## Degree of spin polarisation near the Fermi level and net spin moment per atom across crystals of four elements

What follows is a table of 7 crystals of four elements. The degree of spin polarisation near the Fermi level and net spin moment per atom in it were calculated at the PBE+rVV10L level with VASP.

```
crystal	degree of spin polarisation (%)	net moment per atom (μB)
CoNiCuRu (F-43m)	44	1.0
TiCoNiRu (F-43m)	63	0.7
HfCoNiRu (F-43m)	64	0.7
TaCoNiRu (F-43m)	75	0.5
Ca2FeCuO4 (P4/mmm)	56	0.4
Ba2TiRuO6 (Fm-3m)	83	0.2
Ca2TiRuO6 (I4/m)	93	0.2
```

Of all the entries, CoNiCuRu has the lowest degree of spin polarisation near the Fermi level (44 %), while Ca2TiRuO6 has the highest (93 %). As a rough rule, crystals with a larger net spin moment per atom here tend to have a lower degree of spin polarisation near the Fermi level, though not in every case.

For HfCoNiRu and Ca2FeCuO4, the net spin moment per atom is 0.7 μB and 0.4 μB, and the degree of spin polarisation near the Fermi level is 64 % and 56 %. Here the crystal with the larger net spin moment per atom has the higher degree of spin polarisation near the Fermi level, against the tendency. Splitting the table helps here: 3 crystals contain titanium, with a mean degree of spin polarisation near the Fermi level of 80 %, while the others average 60 %.